We calculate band gap and reflectance at 589 nm for 6 crystals that contain phosphorus with mTASK, using VASP 6.6.1, and list them below. Structure relaxation precedes these calculations and uses r2SCAN. The calculations do not produce the mean atomic mass. The formula determines it.

```
crystal           band gap (eV)  reflectance at 589 nm (%)  mean atomic mass (u)
CaMg2PN (P4/mmm)           1.72                         22                  26.7
Sc2In2P3F3 (C2)            1.40                         24                  46.9
CdSiP2 (P-4m2)             1.29                         24                  50.6
CdGeP2 (P-4m2)             0.62                         26                  61.7
CdSnP2 (P-4m2)             0.97                         28                  73.3
CdPbP2 (P-4m2)             0.00                         31                  95.4
```

The highest reflectance at 589 nm belongs to CdPbP2 (31 %), the lowest to CaMg2PN (22 %). As a rule, where the mean atomic mass is higher, the reflectance at 589 nm is higher too. Down one group, the reflectance at 589 nm rises at each step: CdSiP2 24 %, CdGeP2 26 %, CdSnP2 28 %, CdPbP2 31 %.